This memo reports band gap and maximum zone-centre phonon frequency without LO shift for 18 crystals of space group I-42d. All values come from r2SCAN calculations in the unnamed code.

| crystal | band gap (eV) | max. phonon at Γ, no LO shift (cm⁻¹) |
|---|---|---|
| NaPN2 | 5.298 | 1110 |
| Hf2GeN4 | 2.111 | 796 |
| ZnSiAs2 | 1.430 | 396 |
| MgGeP2 | 1.733 | 389 |
| LiGaS2 | 3.626 | 380 |
| LiAlTe2 | 2.783 | 338 |
| NaInS2 | 2.519 | 334 |
| AlCuTe2 | 1.652 | 319 |
| MgGeAs2 | 1.215 | 293 |
| AlGaBi2 | 0.000 | 288 |
| ScCuSe2 | 1.259 | 285 |
| ZnGeAs2 | 0.596 | 272 |
| ZrSe2 | 1.901 | 268 |
| In2SbAs | 0.000 | 212 |
| ZnSnSb2 | 0.177 | 200 |
| GaAuTe2 | 0.000 | 199 |
| TlCuSe2 | 0.000 | 191 |
| TlAgSe2 | 0.000 | 175 |

- A larger band gap usually goes with a higher maximum zone-centre phonon frequency without LO shift in this set.
- NaInS2 and ZnSiAs2 go the other way. NaInS2 has the larger band gap, 2.519 eV against 1.430 eV, and still its maximum zone-centre phonon frequency without LO shift is lower, 334 cm⁻¹ against 396 cm⁻¹.
- NaPN2 tops the table in maximum zone-centre phonon frequency without LO shift with 1110 cm⁻¹. TlAgSe2 sits at the bottom with 175 cm⁻¹.